# Values of volume per atom, bulk modulus, Young's modulus and maximum zone-centre phonon frequency without LO shift for crystals of four elements

Here 15 crystals of four elements are listed with volume per atom, bulk modulus, Young's modulus and maximum zone-centre phonon frequency without LO shift. These values were calculated in UPET with PET-MAD-S 1.6+D3(BJ).

| crystal | volume per atom (Å³) | bulk modulus (GPa) | Young's modulus (GPa) | max. phonon at Γ, no LO shift (cm⁻¹) |
|---|---|---|---|---|
| AlGaIn3Sb5 (Cm) | 32.00 | 46.38 | 60 | 313.62 |
| MgZn2CdTe4 (Pm) | 30.71 | 43.27 | 46 | 271.19 |
| CdHgPCl (R3m) | 27.33 | 35.26 | 27 | 291.19 |
| CuBiPCl (P3m1) | 25.51 | 33.96 | 41 | 419.82 |
| AlGaAg2Se4 (I-4) | 24.27 | 56.41 | 46 | 348.71 |
| AlGa3TlAs5 (R3m) | 23.93 | 62.27 | 87 | 370.75 |
| AlGa3In3P7 (R3m) | 22.27 | 74.36 | 101 | 455.61 |
| Zn2CdHgS4 (R3m) | 22.16 | 66.55 | 55 | 339.17 |
| In2Cu2SeS3 (C2) | 21.62 | 69.66 | 61 | 316.79 |
| TiPtSe2S2 (Cm) | 20.38 | 41.05 | 60 | 399.80 |
| WMoTeS3 (Cm) | 19.67 | 53.27 | 81 | 409.97 |
| Zn3Be2SeS4 (R3m) | 17.80 | 80.44 | 105 | 653.47 |
| LuAgPF (R3m) | 16.21 | 95.50 | 105 | 322.27 |
| InBPN (P3m1) | 13.70 | 139.18 | 148 | 899.55 |
| YAlGaN3 (Cm) | 12.69 | 172.35 | 197 | 750.23 |

A higher maximum zone-centre phonon frequency without LO shift mostly goes with a smaller volume per atom. This is a tendency, not a strict rule. The tendency fails for CuBiPCl and LuAgPF. The maximum zone-centre phonon frequency without LO shift is 419.82 cm⁻¹ for CuBiPCl and 322.27 cm⁻¹ for LuAgPF. The volume per atom is 25.51 Å³ for CuBiPCl and 16.21 Å³ for LuAgPF, so that of CuBiPCl is larger. At 899.55 cm⁻¹, InBPN has the highest maximum zone-centre phonon frequency without LO shift in the table. At the other end stands MgZn2CdTe4, with 271.19 cm⁻¹. Whether these crystals can all be made is not shown by such calculations. Some are purely hypothetical.